Electron affinity, minimum direct gap and ionisation energy in films that contain selenium

Below are electron affinity, minimum direct gap and ionisation energy for 8 films that contain selenium. All values come from r2SCAN+rVV10 calculations run in VASP. The geometries come from a prior relaxation with PBEsol.

| crystal | crystal structure | film | electron affinity (eV) | minimum direct gap (eV) | ionisation energy (eV) |
|---|---|---|---|---|---|
| GaInSe2(100) | Pmn2_1 | 6.0 Å | 4.91 | 0.79 | 5.6 |
| Ge3TeSeS(010) | Cm | 5.9 Å | 4.22 | 0.77 | 4.9 |
| GaAgSeS(010) | Cc | 8.2 Å | 4.09 | 1.91 | 5.9 |
| GeSnTeSe(11-20) | R3m | 4.2 Å | 3.88 | 1.05 | 4.8 |
| CdPbTeSe(11-20) | R3m | 8.5 Å | 3.84 | 1.60 | 5.0 |
| Pb4TeSe2S(100) | I4/mmm | 12.3 Å | 3.47 | 0.90 | 4.4 |
| MgZnSe2(11-20) | P3m1 | 8.2 Å | 3.39 | 2.96 | 6.4 |
| Rb2Se(111) | antifluorite | 18.4 Å | 1.06 | 2.30 | 3.2 |

Electron affinity and minimum direct gap mostly change in opposite directions, with larger electron affinities going along with smaller minimum direct gaps. GaAgSeS(010) and Pb4TeSe2S(100) go against this. GaAgSeS(010) has the larger electron affinity (4.09 eV against 3.47 eV), yet its minimum direct gap, 1.91 eV, is larger than that of Pb4TeSe2S(100), 0.90 eV. The largest minimum direct gap belongs to MgZnSe2(11-20) with 2.96 eV, the smallest minimum direct gap to Ge3TeSeS(010) with 0.77 eV. Splitting the table by whether the crystals contain tellurium gives a mean minimum direct gap of 1.08 eV for those 4 and 1.99 eV for the others.